### Overview of lattice parameter c and volume per atom in crystals of space group Cmmm that contain oxygen

The table lists the lattice parameter c and volume per atom of 11 crystals of space group Cmmm that contain oxygen, calculated with AM05 in SIESTA. No calculation is needed for the mean atomic mass, which is fixed by the formula.

| crystal | mean atomic mass (u) | c (Å) | volume per atom (Å³) |
|---|---|---|---|
| Nb2O5 | 38.0 | 3.860 | 13.8 |
| Ca3ZnO4 | 31.2 | 3.300 | 12.7 |
| HfSnO4 | 60.2 | 3.220 | 12.6 |
| MnPbO4 | 54.4 | 3.165 | 11.9 |
| TaNbO4 | 56.3 | 2.874 | 11.7 |
| W3O8 | 61.8 | 3.786 | 11.4 |
| V2O5 | 26.0 | 3.611 | 11.3 |
| VSnO4 | 38.9 | 3.117 | 11.2 |
| GeSnO4 | 42.6 | 3.104 | 11.1 |
| Mg3ZnO4 | 25.3 | 3.009 | 9.6 |
| SiGeO4 | 27.5 | 2.809 | 8.8 |

In general, a larger volume per atom goes with a larger lattice parameter c in this table. One exception is HfSnO4 compared with W3O8. Its volume per atom of 12.6 Å³ exceeds the 11.4 Å³ of W3O8, while its lattice parameter c of 3.220 Å is smaller than the 3.786 Å of W3O8. Likewise, MnPbO4 has a larger volume per atom than V2O5 (11.9 Å³ and 11.3 Å³), while its lattice parameter c of 3.165 Å is smaller than the 3.611 Å found for V2O5.